# Films with (100) faces compared by work function, density of states near the Fermi level and surface energy

This table gathers the work function, density of states near the Fermi level and surface energy of 10 films with (100) faces, all computed at the PBE level with CP2K.

```
crystal	crystal structure	film	work function (eV)	DOS within 0.2 eV of the Fermi level (states/eV per atom)	surface energy (J/m²)
Au3Pd(100)	C2/m	4.7 Å	5.444	0.453	0.99
Hf5C2N3(100)	R-3m	5.6 Å	5.054	0.528	3.48
CoWP(100)	Pnma	5.8 Å	4.938	1.166	2.89
NiSi(100)	Pnma	5.1 Å	4.799	0.750	2.10
LiAl3(100)	I4/mmm	8.1 Å	4.175	0.374	0.93
TiTaSiGe(100)	Pmn2_1	3.5 Å	4.010	1.136	1.70
TiMoC(100)	I-4m2	4.3 Å	3.828	0.693	2.03
NaZnSb(100)	P4/nmm	11.2 Å	3.637	0.070	0.34
BaPd2As2(100)	I4/mmm	9.0 Å	3.625	0.460	0.61
CaSn(100)	Cmcm	9.6 Å	3.327	0.740	0.80
```

Read row by row, the table suggests that the work function mostly follows the surface energy upward. One departure from the rule concerns NiSi(100) and Au3Pd(100). Although NiSi(100) has the higher surface energy (2.10 J/m², compared with 0.99 J/m²), its work function of 4.799 eV is smaller than the 5.444 eV of Au3Pd(100).